Table of maximum gap near the Fermi level, change in volume per atom and distance to the site's neighbours for niobium-doped crystals

Listed here are 8 niobium-doped crystals with their maximum gap near the Fermi level, change in volume per atom and distance to the site's neighbours, all calculated with r2SCAN using VASP 6.6.1.

| crystal | crystal structure | defect | max. gap near the Fermi level (eV) | change in volume (%) | mean distance to neighbours (Å) |
|---|---|---|---|---|---|
| HfS2 | I-42d | Nb-doped, cell of 30 atoms | 2.01 | -1.885 | 2.3355 |
| ZrHfGe2O8 | P422 | Nb-doped, cell of 48 atoms | 2.51 | -0.471 | 2.1780 |
| ScTaSiGeO8 | I-4m2 | Nb-doped, cell of 48 atoms | 3.68 | 0.014 | 2.1288 |
| HfSiC2 | R3m | Nb-doped, +2.25% biaxial strain in the (0001) plane, cell of 28 atoms | 1.48 | -0.216 | 2.0723 |
| MgCdSn2O6 | R3 | Nb-doped, cell of 40 atoms | 2.50 | 0.501 | 2.0250 |
| Li2ZrTeO6 | R3 | Nb-doped, cell of 40 atoms | 3.58 | 0.719 | 1.9852 |
| WO3 | P-42_1m | Nb-doped, cell of 32 atoms | 1.60 | 0.892 | 1.9794 |
| Na2MoO4 | spinel | Nb-doped, cell of 28 atoms | 4.38 | 1.062 | 1.8556 |

The values of distance to the site's neighbours span the interval between Nb-doped Na2MoO4, with 1.8556 Å, and Nb-doped HfS2, with 2.3355 Å. Where the change in volume per atom is larger, the distance to the site's neighbours is generally smaller.

The tendency does not hold for Nb-doped ScTaSiGeO8 and Nb-doped HfSiC2. Here the crystal with the larger change in volume per atom, Nb-doped ScTaSiGeO8 (0.014 % against -0.216 %), has the larger distance to the site's neighbours (2.1288 Å against 2.0723 Å). The 3 crystals that contain hafnium have a mean distance to the site's neighbours of 2.1953 Å, against 1.9948 Å for the rest.